## Results for films that contain boron: density of states near the Fermi level and work function

We ran LDA calculations in GPAW for 6 films that contain boron, and the table gives their density of states near the Fermi level and work function. The geometries were taken from an earlier relaxation with PBEsol.

```json
[
  {"crystal": "TiB(001)", "crystal structure": "Pnma", "film": "4.5 Å", "DOS within 0.2 eV of the Fermi level (states/eV per atom)": 1.023, "work function (eV)": 4.062},
  {"crystal": "Co2W2BAs(100)", "crystal structure": "Pmn2_1", "film": "6.8 Å", "DOS within 0.2 eV of the Fermi level (states/eV per atom)": 0.938, "work function (eV)": 5.016},
  {"crystal": "TaNbB2(010)", "crystal structure": "Amm2", "film": "4.9 Å", "DOS within 0.2 eV of the Fermi level (states/eV per atom)": 0.760, "work function (eV)": 4.325},
  {"crystal": "V3B4(100)", "crystal structure": "Immm", "film": "4.4 Å", "DOS within 0.2 eV of the Fermi level (states/eV per atom)": 0.578, "work function (eV)": 4.968},
  {"crystal": "Li2Pt3B(001)", "crystal structure": "P4_332", "film": "10.1 Å", "DOS within 0.2 eV of the Fermi level (states/eV per atom)": 0.267, "work function (eV)": 4.590},
  {"crystal": "LaB6(111)", "crystal structure": "Pm-3m", "film": "11.9 Å", "DOS within 0.2 eV of the Fermi level (states/eV per atom)": 0.125, "work function (eV)": 4.282}
]
```

Sorting the crystals by work function leaves the densities of states near the Fermi level without a clear trend. The density of states near the Fermi level ranges from 0.125 states/eV per atom for LaB6(111) up to 1.023 states/eV per atom for TiB(001).